We start from a table of 10 crystals of four elements. For each one it gives the Poisson's ratio and elastic constant C11, as calculated with MACE-MPA-0 in MACE 0.3.16.

| crystal | Poisson's ratio | C11 (GPa) |
|---|---|---|
| Ba2ZrGeO6 (P4/mmm) | 0.239 | 252.1 |
| CaZn2AsP (P3m1) | 0.276 | 117.0 |
| Sr3CaPtO6 (R-3c) | 0.280 | 154.2 |
| Ta2V2WC5 (R-3m) | 0.289 | 563.8 |
| RbPb2AsBr2 (P-6m2) | 0.301 | 33.9 |
| Na3PH6O7 (R3) | 0.309 | 68.1 |
| Mg2HfTiO6 (P4/mmm) | 0.328 | 275.1 |
| LaNbSi2O8 (I-4m2) | 0.349 | 268.1 |
| MgZnCd2S4 (P3m1) | 0.353 | 78.6 |
| TiTaRuW (F-43m) | 0.369 | 377.5 |

The Poisson's ratio ranges from 0.239 for Ba2ZrGeO6 up to 0.369 for TiTaRuW. Knowing the Poisson's ratio of a crystal here tells us little about its elastic constant C11.